### Computed defect formation energy and maximum gap near the Fermi level of point defects in crystals that contain sulfur

We run r2SCAN calculations in GPAW 26.7.0 on 13 point defects in crystals that contain sulfur and collect their defect formation energy and maximum gap near the Fermi level in the table below.

```json
[
  {"crystal": "Zn2Hg2SeS3", "crystal structure": "P3m1", "defect": "Zn-on-Hg antisite (next to 1 S and 3 Se), cell of 32 atoms", "defect formation energy (eV)": -1.48, "max. gap near the Fermi level (eV)": 0.379},
  {"crystal": "Ga4TeSeS2", "crystal structure": "–", "defect": "Te-on-Se antisite, sheet, cell of 32 atoms", "defect formation energy (eV)": 0.78, "max. gap near the Fermi level (eV)": 1.803},
  {"crystal": "Cd3Hg3Se5S", "crystal structure": "P3m1", "defect": "S-on-Hg antisite (site 2 of 3), cell of 36 atoms", "defect formation energy (eV)": 2.29, "max. gap near the Fermi level (eV)": 0.608},
  {"crystal": "TiP2S6", "crystal structure": "Fdd2", "defect": "Ti vacancy, cell of 35 atoms", "defect formation energy (eV)": 7.34, "max. gap near the Fermi level (eV)": 1.165},
  {"crystal": "KAuS", "crystal structure": "Cmcm", "defect": "Au interstitial, cell of 25 atoms", "defect formation energy (eV)": 2.52, "max. gap near the Fermi level (eV)": 1.421},
  {"crystal": "NaYS2", "crystal structure": "R-3m", "defect": "Na interstitial, cell of 29 atoms", "defect formation energy (eV)": 1.56, "max. gap near the Fermi level (eV)": 2.765},
  {"crystal": "Cd4Hg2Se3S3", "crystal structure": "Cm", "defect": "Se vacancy (next to 3 Cd and 1 Hg), cell of 23 atoms", "defect formation energy (eV)": 2.21, "max. gap near the Fermi level (eV)": 1.333},
  {"crystal": "HfTiS4", "crystal structure": "Pc", "defect": "Ti vacancy, cell of 23 atoms", "defect formation energy (eV)": 6.82, "max. gap near the Fermi level (eV)": 0.792},
  {"crystal": "GaCuS2", "crystal structure": "I-42d", "defect": "Ga interstitial, cell of 33 atoms", "defect formation energy (eV)": 4.03, "max. gap near the Fermi level (eV)": 0.833},
  {"crystal": "CdS", "crystal structure": "wurtzite", "defect": "S interstitial, cell of 37 atoms", "defect formation energy (eV)": 3.14, "max. gap near the Fermi level (eV)": 1.120},
  {"crystal": "Ga4In2SeS5", "crystal structure": "–", "defect": "Ga vacancy (site 3 of 4), sheet, cell of 35 atoms", "defect formation energy (eV)": 3.08, "max. gap near the Fermi level (eV)": 1.425},
  {"crystal": "Cd5HgS6", "crystal structure": "P3m1", "defect": "Hg-on-Cd antisite (site 4 of 5), cell of 36 atoms", "defect formation energy (eV)": 1.15, "max. gap near the Fermi level (eV)": 1.028},
  {"crystal": "PbS", "crystal structure": "rock salt", "defect": "S-on-Pb antisite, cell of 32 atoms", "defect formation energy (eV)": 1.72, "max. gap near the Fermi level (eV)": 0.297}
]
```

Sorting by defect formation energy doesn't sort the crystals by maximum gap near the Fermi level in any clear way.

The defect energies we give are for neutral defects, with atoms exchanged with the pure elements.